# Crystals that contain mercury: calculated effective electron mass and band gap

The table below lists the calculated effective electron mass and band gap of 7 crystals that contain mercury. All values were obtained with rVV10 in Quantum ESPRESSO.

| crystal | structure | electron mass (mₑ) | band gap (eV) |
|---|---|---|---|
| Hg3Sb2S2Cl8 | C2/m | 1.7 | 2.6 |
| Hg3BiSbS2Cl8 | Cm | 1.6 | 2.7 |
| Hg3Bi2S2Cl8 | C2/m | 1.5 | 2.7 |
| HgH4C3NCl2 | P-1 | 1.5 | 2.5 |
| HgH4C3Br2N | P-1 | 1.1 | 2.2 |
| HgH4C3I2N | P-1 | 0.8 | 1.9 |
| HgPbS2 | P3m1 | 0.2 | 0.5 |

As a rule, though not without exceptions, a larger band gap goes along with a larger effective electron mass in this set. Compare Hg3Bi2S2Cl8 with Hg3Sb2S2Cl8. The band gap is larger for Hg3Bi2S2Cl8 (2.7 eV against 2.6 eV), but the effective electron mass of Hg3Bi2S2Cl8 is smaller (1.5 mₑ against 1.7 mₑ). Among these crystals, Hg3Sb2S2Cl8 has the largest effective electron mass at 1.7 mₑ, while HgPbS2 has the smallest at 0.2 mₑ.